# Computed substitution energy, change in volume per atom and distance to the site's neighbours for point defects in crystals that contain antimony

The substitution energy, change in volume per atom and distance to the site's neighbours given here for 7 point defects in crystals that contain antimony are results of r2SCAN calculations run in VASP 6.6.1.

| crystal | crystal structure | defect | substitution energy (eV) | change in volume (%) | mean distance to neighbours (Å) |
|---|---|---|---|---|---|
| PdSbS | P2_13 | Sn-doped, cell of 24 atoms | -0.193 | -0.403 | 2.6290 |
| BSb | zinc blende | Be-doped, cell of 32 atoms | -0.192 | 1.142 | 2.3426 |
| CdSb2O6 | P-31m | Mo-doped, cell of 27 atoms | -0.915 | -0.236 | 1.9750 |
| Mg2InSbN4 | Pmn2_1 | Bi-doped, cell of 32 atoms | 2.058 | 1.233 | 2.1159 |
| B5Sb2AsP2 | R3m | Sn-doped, cell of 30 atoms | 0.638 | -0.247 | 2.2219 |
| Ga3Sb2As | I-4m2 | Si-doped, cell of 30 atoms | 1.256 | -0.437 | 2.4347 |
| AlGa3In2Sb6 | P3m1 | S-doped, cell of 36 atoms | -0.007 | -0.479 | 2.5831 |

- A larger change in volume per atom mostly goes with a smaller distance to the site's neighbours in this table.
- Compared with Si-doped Ga3Sb2As, Sn-doped PdSbS goes against the tendency. Its change in volume per atom is larger (-0.403 % against -0.437 %), but its distance to the site's neighbours is larger (2.6290 Å against 2.4347 Å).
- The largest distance to the site's neighbours in the table belongs to Sn-doped PdSbS, at 2.6290 Å, and the smallest to Mo-doped CdSb2O6, at 1.9750 Å.